**Table of band gaps for crystals of space group Pmmm that contain germanium**

We calculate the band gaps of 9 crystals of space group Pmmm that contain germanium. We use LAK and run the calculations in VASP. The table below shows the results. All structures are first relaxed with PBE. Only then do we compute the values. We list the mean atomic mass for comparison. It comes from the formula, not from the calculations.

\begin{tabular}{lrr}
\hline
crystal & band gap (eV) & mean atomic mass (u) \\
\hline
Si3GeO8 & 4.69 & 24 \\
SiGeO4 & 3.66 & 27 \\
Si2GeSnO8 & 2.79 & 31 \\
HfSi2GeO8 & 2.48 & 36 \\
SiGeSn2O8 & 2.07 & 39 \\
GeSn3O8 & 1.35 & 46 \\
Hf3GeO8 & 2.25 & 61 \\
Rb2Ge2I3Cl3 & 0.29 & 80 \\
TiTaSiGe & 0.00 & 82 \\
\hline
\end{tabular}

The band gap and the mean atomic mass tend to move in opposite directions. A larger band gap usually goes with a lower mean atomic mass. An exception is Hf3GeO8 against SiGeSn2O8: Hf3GeO8 has the larger band gap of the two (2.25 eV against 2.07 eV), yet its mean atomic mass of 61 u is higher than that of SiGeSn2O8 (39 u). Si3GeO8 has the largest band gap in the table, at 4.69 eV. TiTaSiGe has the smallest, at 0.00 eV.